Density, mean nearest-neighbour distance and formation energy for a set of crystals that contain lead

The values in the table below are the density, mean nearest-neighbour distance and formation energy of 18 crystals that contain lead, calculated with SevenNet-l3i5 using SevenNet.

```
crystal                 density (g/cm³)  mean nearest-neighbour distance (Å)  formation energy (eV/atom)
Si2Ge2PbC (Imm2)                   5.67                                2.124                       0.303
Si12SnPbC2 (R3m)                   3.66                                2.148                       0.285
SiGe2Pb (R3m)                      5.81                                2.530                       0.190
Au8GePb3 (P-4m2)                  14.36                                2.964                      -0.018
HfSi3Pb2N8 (Pm)                    6.74                                1.856                      -0.316
HgSnPb4Te6 (P-3m1)                 7.80                                3.201                      -0.330
Sn2Pb2TeSe2S (P4/mmm)              6.79                                2.996                      -0.426
HfAg4SnPb2Se8 (C2)                 5.89                                2.648                      -0.436
SnPbSeS (P4/mmm)                   6.63                                3.010                      -0.481
Zn3PbTe2Se2 (Pm)                   5.73                                2.604                      -0.494
SrIrPb2O6 (Fm-3m)                  8.45                                2.190                      -1.174
Sc2SnPbO6 (P4/mmm)                 5.80                                2.216                      -1.240
Sn2Pb4Sb2O13 (Imm2)                8.13                                2.100                      -1.450
Ga2PbO4 (Cc)                       6.17                                1.924                      -1.671
Ti2Pb2O5 (P4/mmm)                  7.52                                2.150                      -2.057
CaNb2PbO6 (P4mm)                   6.49                                2.180                      -2.304
TiAl2PbO6 (I-42m)                  6.56                                1.985                      -2.361
Ba4ZrHfPb2O12 (I4/mmm)             7.50                                2.295                      -2.497
```

The largest mean nearest-neighbour distance belongs to HgSnPb4Te6 and the smallest mean nearest-neighbour distance belongs to HfSi3Pb2N8, with values of 3.201 Å and 1.856 Å. Sorting the table by mean nearest-neighbour distance does not bring the formation energy into any recognisable order. Si12SnPbC2 and Ti2Pb2O5 have nearly the same mean nearest-neighbour distance, 2.148 Å and 2.150 Å, yet their formation energies differ clearly, at 0.285 eV/atom and -2.057 eV/atom.